## Gold-doped crystals and their distance to the site's neighbours, maximum gap near the Fermi level, change in volume per atom and substitution energy

The table lists 12 gold-doped crystals. For each, it gives the distance to the site's neighbours, maximum gap near the Fermi level, change in volume per atom and substitution energy. All values were calculated with r2SCAN+rVV10 in the unnamed plane-wave code.

```
crystal,crystal structure,defect,mean distance to neighbours (Å),max. gap near the Fermi level (eV),change in volume (%),substitution energy (eV)
SnS2,P6_3mc,"Au-doped, cell of 54 atoms",2.51,0.449,-0.443,2.4
MnNiHO3,Cmc2_1,"Au-doped, cell of 24 atoms",2.15,1.322,2.759,5.1
AlAgO2,P6_3/mmc,"Au-doped, cell of 32 atoms",2.06,1.565,0.146,0.2
Ge2Sn4Te3Se3,Pm,"Au-doped, cell of 24 atoms",3.00,0.266,-2.070,0.4
InSe,R3m,"Au-doped, cell of 28 atoms",2.58,0.336,-0.673,2.2
GeSb2Te3S,R3m,"Au-doped, cell of 28 atoms",2.63,0.393,-0.141,0.5
PbTe,rock salt,"Au-doped, cell of 32 atoms",3.06,0.657,-2.391,2.1
ZnS,R3m,"Au-doped, cell of 30 atoms",2.44,2.139,0.791,3.1
BiFeO3,R3c,"Au-doped, cell of 40 atoms",2.16,1.220,1.953,5.3
ZnCu2SiTe4,I-42m,"Au-doped, cell of 32 atoms",2.70,0.409,0.198,1.0
WO3,P4/ncc,"Au-doped, cell of 32 atoms",1.95,0.775,-0.671,13.0
Sb2S3,Pnma,"Au-doped, cell of 40 atoms",2.51,0.565,0.150,1.9
```

The distance to the site's neighbours tends to go against the maximum gap near the Fermi level. Crystals whose maximum gap near the Fermi level is larger mostly have a distance to the site's neighbours that is smaller. Au-doped PbTe and Au-doped InSe break this trend. Au-doped PbTe has the larger maximum gap near the Fermi level of the two, 0.657 eV against 0.336 eV. Yet its distance to the site's neighbours is larger: 3.06 Å against 2.58 Å. All defects here carry no charge. Atoms are exchanged with the pure elements.